The ionisation energy, electron affinity and minimum direct gap of 8 films with (0001) faces are shown below. They were computed with CP2K at the PBE+D3(BJ) level. Structure relaxation was done earlier, with PBE.

```
crystal       crystal structure    film  ionisation energy (eV)  electron affinity (eV)  minimum direct gap (eV)
MgSiO3(0001)                R-3  18.3 Å                   5.299                   0.825                     4.63
La2O3(0001)               P-3m1   6.2 Å                   5.595                   1.796                     3.92
Lu2O3(0001)               P-3m1  17.3 Å                   6.461                   2.711                     3.78
Si3N4(0001)              P6_3/m   5.9 Å                   6.351                   3.833                     2.54
SiO2(0001)               P3_221   7.4 Å                   8.530                   4.460                     4.09
In2O3(0001)                R-3c   4.9 Å                   5.682                   4.526                     1.16
GaInO3(0001)                R-3  14.3 Å                   6.194                   4.651                     1.56
ZnSnO3(0001)                R-3   9.5 Å                   7.043                   5.142                     1.92
```

The electron affinity and the minimum direct gap tend to move in opposite directions. A larger electron affinity usually goes with a smaller minimum direct gap. SiO2(0001) and Lu2O3(0001) are an exception. SiO2(0001) has the larger electron affinity (4.460 eV against 2.711 eV). Yet its minimum direct gap is larger, at 4.09 eV against 3.78 eV.